Computed elastic constant C44, volume per atom and Debye temperature for crystals of the Cu3Au type

Here are 12 crystals of the Cu3Au type, each with its elastic constant C44, volume per atom and Debye temperature as calculated using PET-OMAD-S in UPET.

```
crystal,C44 (GPa),volume per atom (Å³),elastic Debye temperature (K)
TiIr3,229.8,14.057,430
HfIr3,193.9,15.077,362
ZrIr3,189.4,15.196,383
LiPt3,131.0,13.981,331
ScPt3,117.7,15.412,317
Pd3Sn,75.0,15.668,312
ZrAl3,69.7,16.880,477
ZnAg3,50.4,15.883,255
AgAu3,35.4,16.846,169
Ag3Sn,28.5,18.167,193
LaTl3,22.8,27.745,143
Au3As,9.7,17.406,82
```

On the whole, crystals with a larger volume per atom have a lower elastic constant C44, though the rule is not strict. The trend is not without exceptions. The volume per atom of HfIr3 is larger than that of LiPt3, 15.077 Å³ compared with 13.981 Å³, but the elastic constant C44 of HfIr3 is higher: 193.9 GPa against 131.0 GPa.